Overview of volume per atom and transverse speed of sound in crystals that contain platinum

This table collects 11 crystals that contain platinum. Their volume per atom and transverse speed of sound were calculated with MACE at the MACE-MPA-0 level.

| crystal | volume per atom (Å³) | transverse speed of sound (km/s) |
|---|---|---|
| PdPt3Bi7Sb (R3) | 26.18 | 1.5 |
| TaPt3 (Cu3Au type) | 15.86 | 1.8 |
| Fe3Pt5 (Pm) | 14.57 | 2.1 |
| Pd5PtSi3 (Amm2) | 14.56 | 2.2 |
| Ni2PtRuGe4 (Pm) | 15.04 | 2.3 |
| NiPt3Si3Ge (Pm) | 14.89 | 2.4 |
| PtIr3Si2Ge2 (Pm) | 15.37 | 2.5 |
| Pt2Ru2Si3Ge (Pm) | 14.90 | 2.5 |
| Fe4Co3Pt (Cmmm) | 12.34 | 2.8 |
| NiPtRu2 (P2/m) | 13.72 | 3.1 |
| CoPtRu6Si8 (Pm) | 13.72 | 3.6 |

If you sort by volume per atom, PdPt3Bi7Sb comes out on top with 26.18 Å³, while Fe4Co3Pt sits at the bottom with 12.34 Å³. There is a general trend in the table for the transverse speed of sound to be lower where the volume per atom is larger. The trend does not hold for PtIr3Si2Ge2 and Fe3Pt5. PtIr3Si2Ge2 has a larger volume per atom than Fe3Pt5 (15.37 Å³ and 14.57 Å³). Its transverse speed of sound of 2.5 km/s is still higher than the 2.1 km/s of Fe3Pt5.